## Band gaps calculated for crystals that contain sulfur

Calculated values of the band gaps are reported for 7 crystals that contain sulfur. VASP was used throughout, with PBE0-1/3 as the method. All calculations were performed on geometries previously relaxed with HSE06+D3. Unlike the other columns, the mean atomic mass is determined by the composition alone and was not calculated.

```
crystal,mean atomic mass (u),band gap (eV)
La2Te2S (R-3m),113.02,2.8
GaS (P6_3/mmc),50.89,3.7
P8Se11S (P1),57.43,4.0
P4Se3S3 (P2_1),45.70,4.3
P4SeS5 (P1),36.32,4.4
P2S3 (P2_1/c),31.63,4.6
SO2 (Aea2),21.35,6.1
```

- Among the crystals considered, SO2 has the largest band gap, at 6.1 eV, while the smallest band gap, 2.8 eV, is obtained for La2Te2S.
- A tendency for the band gap to be smaller in crystals whose mean atomic mass is higher can be seen in the table.
- A deviation is observed for P8Se11S compared with GaS. Its mean atomic mass is higher (57.43 u against 50.89 u), but its band gap (4.0 eV) is larger than that of GaS (3.7 eV).